## Calculated effective electron mass and effective hole mass of crystals of space group Amm2

The values in the table below are the effective electron mass and effective hole mass of 9 crystals of space group Amm2, calculated with LDA using GPAW. For the structures, I took the ones previously relaxed with r2SCAN. The mean atomic mass is listed only for reference, since it follows from the formula rather than from the calculations.

```
crystal     electron mass (mₑ)  hole mass (mₑ)  mean atomic mass (u)
HfTiAl4O10                3.84           1.032                  30.9
Al4AsP3                   0.30           0.316                  34.5
MgZn3O4                   0.22           0.621                  35.6
AlGa2InP4                 0.19           0.226                  50.6
Al4SbAs3                  0.12           0.214                  56.8
Sc2AlGaAs4                0.40           0.796                  60.8
Ga4As3P                   0.04           0.096                  66.8
GaIn3P4                   0.04           0.108                  67.3
Al4Sb3As                  0.09           0.178                  68.5
```

The effective electron mass and the effective hole mass broadly go together here, so that a larger effective electron mass usually comes with a larger effective hole mass. Not every pair fits, though. Al4AsP3 has an effective electron mass of 0.30 mₑ and MgZn3O4 one of 0.22 mₑ, so Al4AsP3 is the one with the larger effective electron mass, and still its effective hole mass of 0.316 mₑ is smaller than the 0.621 mₑ of MgZn3O4. The mean effective hole mass is 0.186 mₑ for the 4 crystals that contain phosphorus and 0.568 mₑ for all the others. No crystal in the table has an effective hole mass above that of HfTiAl4O10, which is 1.032 mₑ, or below that of Ga4As3P, which is 0.096 mₑ. These calculations do not settle whether each of these crystals can be made, and some of them exist only on paper.